Summary of calculated outward shift of the neighbours and maximum shift of a host atom in point defects in crystals that contain antimony

Here we summarize PBEsol calculations in VASP 6.6.1 of the outward shift of the neighbours and maximum shift of a host atom for 9 point defects in crystals that contain antimony.

| crystal | crystal structure | defect | mean outward shift of neighbours (Å) | max. shift of a host atom (Å) |
|---|---|---|---|---|
| NaSbTe2 | R-3m | Te-on-Na antisite, cell of 28 atoms | -0.06 | 0.091 |
| Al4SbAs2P | R3m | Al-on-Sb antisite, cell of 32 atoms | -0.06 | 0.138 |
| K3Ca2SbO6 | Fddd | Sb-on-Ca antisite, cell of 24 atoms | -0.04 | 0.270 |
| K3Sb | Fm-3m | Sb vacancy, cell of 31 atoms | -0.04 | 0.302 |
| LaAgSb2 | P4/nmm | Sb vacancy (8-fold site), cell of 31 atoms | -0.02 | 0.043 |
| SrHfSb2Te2 | Pmm2 | Hf vacancy, −0.75% biaxial strain in the (100) plane, cell of 23 atoms | 0.02 | 0.263 |
| SbTe2 | CdI2 type | Te-on-Sb antisite, cell of 27 atoms | 0.05 | 0.050 |
| Ga6Sb3AsP2 | Pm | As-on-P antisite (site 1 of 2), cell of 24 atoms | 0.06 | 0.083 |
| Sr2GaSbO6 | P4/mbm | Sr vacancy, cell of 39 atoms | 0.12 | 0.151 |

Across the table, the outward shift of the neighbours does not follow the maximum shift of a host atom in any obvious way.